For 18 crystals that contain carbon, the mean nearest-neighbour distance, formation energy and density were calculated with r2SCAN using the unnamed code and are given below. The mean atomic mass is derived from the composition and does not depend on the calculations.

| crystal | mean nearest-neighbour distance (Å) | mean atomic mass (u) | formation energy (eV/atom) | density (g/cm³) |
|---|---|---|---|---|
| BeCN2 (I-42d) | 1.54 | 12.26 | −0.494 | 3.34 |
| CN (Pnnm) | 1.43 | 13.01 | 0.340 | 3.51 |
| CO2 (P6_422) | 1.38 | 14.67 | −0.654 | 3.04 |
| SiC (I-4m2) | 1.82 | 20.05 | 0.399 | 3.12 |
| ScInC3N6 (R3c) | 1.40 | 25.44 | −0.484 | 3.06 |
| MoSiC2 (R3m) | 1.93 | 37.01 | 0.219 | 5.30 |
| Si3SnC2 (Cmc2_1) | 2.02 | 37.83 | 0.351 | 4.47 |
| Cu4Se3C4SN4 (R3m) | 1.50 | 39.20 | 0.197 | 3.45 |
| Ti6WMoC2N2 (C2) | 2.04 | 51.59 | −0.925 | 6.71 |
| Zr5C2N3 (R-3m) | 2.30 | 52.22 | −1.639 | 6.95 |
| Si4Ge3Sn4C5 (Pm) | 2.08 | 54.07 | 0.466 | 5.29 |
| Nb6SiC2O3 (C2) | 2.25 | 54.80 | −1.029 | 7.46 |
| TaNb3C4 (Pm-3m) | 2.24 | 63.46 | −0.710 | 9.40 |
| Zr2HfCN2 (P3m1) | 2.29 | 66.83 | −1.692 | 9.07 |
| Pd3C (R-3c) | 2.06 | 82.82 | 0.135 | 10.45 |
| Ge2Sn3C (P3m1) | 2.43 | 85.57 | 0.485 | 5.83 |
| Nb4W2C3 (C2/m) | 2.16 | 86.15 | −0.439 | 10.60 |
| Hf6NbC4N3 (R3m) | 2.26 | 89.57 | −1.380 | 12.39 |

The mean atomic mass and the mean nearest-neighbour distance tend to rise together: a higher mean atomic mass usually comes with a larger mean nearest-neighbour distance. The tendency fails for Pd3C and Zr5C2N3. Although Pd3C has the higher mean atomic mass, 82.82 u against 52.22 u, its mean nearest-neighbour distance of 2.06 Å is smaller than the 2.30 Å of Zr5C2N3. The same holds for ScInC3N6 relative to BeCN2: the mean atomic mass is higher for ScInC3N6 (25.44 u vs. 12.26 u), whereas the mean nearest-neighbour distance is smaller (1.40 Å vs. 1.54 Å). The mean nearest-neighbour distance ranges from 1.38 Å for CO2 to 2.43 Å for Ge2Sn3C.